**Calculated maximum atomic spin moment, volume per atom and formation energy for crystals that contain selenium**

The table below lists the maximum atomic spin moment, volume per atom and formation energy of 6 crystals that contain selenium, all calculated with PBEsol in Quantum ESPRESSO 7.5.

| crystal | structure | max. spin moment of an atom (μB) | volume per atom (Å³) | formation energy (eV/atom) |
|---|---|---|---|---|
| Mn2SeO | R-3m | 3.505 | 13.2 | -0.623 |
| Cr2SeO | R-3m | 3.121 | 13.5 | -0.505 |
| Cr5FeTe3Se3 | P3m1 | 3.113 | 18.6 | -0.042 |
| Cr2InCuSe6 | R3 | 2.423 | 19.9 | -0.345 |
| TiTaNbVSe8 | P-1 | 1.325 | 20.5 | -0.746 |
| HfVSe4 | R-3m | 1.748 | 20.6 | -0.677 |

Comparing the columns, crystals with a larger volume per atom mostly have a smaller maximum atomic spin moment. Compare HfVSe4 and TiTaNbVSe8. HfVSe4 has the larger volume per atom, 20.6 Å³ against 20.5 Å³. But its maximum atomic spin moment, 1.748 μB, is larger than the 1.325 μB of TiTaNbVSe8. The largest volume per atom in the table belongs to HfVSe4 (20.6 Å³). The smallest belongs to Mn2SeO (13.2 Å³).

As always with such calculations, they do not show whether all of these crystals can be made, and some have only been studied on paper.